**The formation energy and volume per atom of crystals that contain germanium**

What follows is a table of 16 crystals that contain germanium together with their formation energy and volume per atom. The values are not measured but calculated, using PBEsol as implemented in Quantum ESPRESSO 7.5. The column of mean atomic masses is derived from the formulae and does not depend on the calculations.

| crystal | structure | mean atomic mass (u) | formation energy (eV/atom) | volume per atom (Å³) |
|---|---|---|---|---|
| HfGeO4 | Pmmn | 52.52 | −2.46 | 10.446 |
| SiGe11 | P3m1 | 68.92 | 0.00 | 22.541 |
| PbGeO3 | cubic perovskite | 65.57 | −1.43 | 11.335 |
| Ga2SiGeO7 | Cm | 32.01 | −2.09 | 11.025 |
| LaCoGe2 | Cmcm | 85.78 | −0.72 | 18.663 |
| TiSi4GeN8 | F-43m | 24.64 | −1.02 | 8.986 |
| Au2GeS3 | Cc | 93.79 | −0.07 | 21.466 |
| Mo2SiGe | Heusler | 73.15 | −0.05 | 14.244 |
| PdGe | CsCl type | 89.53 | −0.30 | 15.172 |
| Si5GeSn2 | Cmm2 | 56.31 | 0.11 | 23.564 |
| NiPdSiGe | Pmn2_1 | 66.46 | −0.47 | 13.896 |
| Ni5Pt3Si2Ge2 | P3m1 | 90.01 | −0.43 | 12.846 |
| CoNi3Si2Ge2 | Pm | 54.56 | −0.47 | 12.316 |
| Ti2Mo2Si5Ge3 | Amm2 | 53.83 | −0.44 | 14.137 |
| Ge7Sn | P3m1 | 78.39 | 0.04 | 24.259 |
| Mo2Si3Ge | Amm2 | 58.13 | −0.49 | 13.632 |

Among these crystals the volume per atom is largest for Ge7Sn, at 24.259 Å³, and smallest for TiSi4GeN8, at 8.986 Å³. Comparing the formation energy with the volume per atom, one finds that the two mostly rise together, a higher formation energy going with a larger volume per atom in most of the table. The tendency does not hold everywhere. Compared with LaCoGe2, Ni5Pt3Si2Ge2 has the higher formation energy (−0.43 eV/atom against −0.72 eV/atom) but a volume per atom that is smaller, 12.846 Å³ against 18.663 Å³. Averaged over the 3 crystals that contain oxygen, the volume per atom comes to 10.935 Å³, compared with 16.594 Å³ for the remainder.